# Point defects in crystals that contain potassium: change in volume per atom, maximum atomic spin moment and maximum gap near the Fermi level

Below are the change in volume per atom, maximum atomic spin moment and maximum gap near the Fermi level of 14 point defects in crystals that contain potassium. None of these numbers are measured. They come from PBEsol calculations done in VASP 6.6.1.

```
crystal	crystal structure	defect	change in volume (%)	max. spin moment of an atom (μB)	max. gap near the Fermi level (eV)
KLaO2	R-3m	Cr-doped, cell of 28 atoms	-5.115	2.792	1.8
KClO3	R3m	Sr-doped, cell of 35 atoms	-3.269	0.075	4.6
KMnF3	cubic perovskite	Ni-doped, cell of 40 atoms	-1.874	4.466	1.1
K4SnTe4	P-43m	12.5% As	-1.439	0.335	0.4
KBe2BO3F2	R32	H-doped, cell of 36 atoms	-0.495	0.187	5.0
K3BiO3	P2_13	Pb-doped, cell of 28 atoms	0.047	0.186	2.5
KI	Immm	12.5% Te, −2.25% biaxial strain in the (110) plane	0.642	0.410	3.0
K2V2MnO7	P-42_1m	Ti-doped, cell of 24 atoms	0.881	4.093	0.5
KPTeH2O3	Cm	Ge-doped, cell of 32 atoms	2.196	0.137	2.6
K2NiO2	I4/mmm	P-doped, −1% biaxial strain in the (001) plane, cell of 25 atoms	3.000	1.204	0.2
K2NaCl3	P-3m1	16.7% Se, +1.5% biaxial strain in the (0001) plane	3.807	0.572	2.5
KNa2BN2	I4/mmm	Pb-doped, cell of 30 atoms	4.350	0.184	1.3
KMgF3	cubic perovskite	Sb-doped, cell of 35 atoms	7.162	0.314	3.2
K3NaCr2O8	P-3m1	12.5% Br	14.342	0.827	2.5
```

- At the top end of the change in volume per atom column sits K3NaCr2O8 with 12.5% Br with 14.342 %. At the bottom end sits Cr-doped KLaO2 with −5.115 %.
- Comparing the change in volume per atom with the maximum atomic spin moment across the table, no obvious trend shows up.
- If you take only the 3 crystals that contain sodium, their mean change in volume per atom is 7.500 %. For the others it is 0.158 %.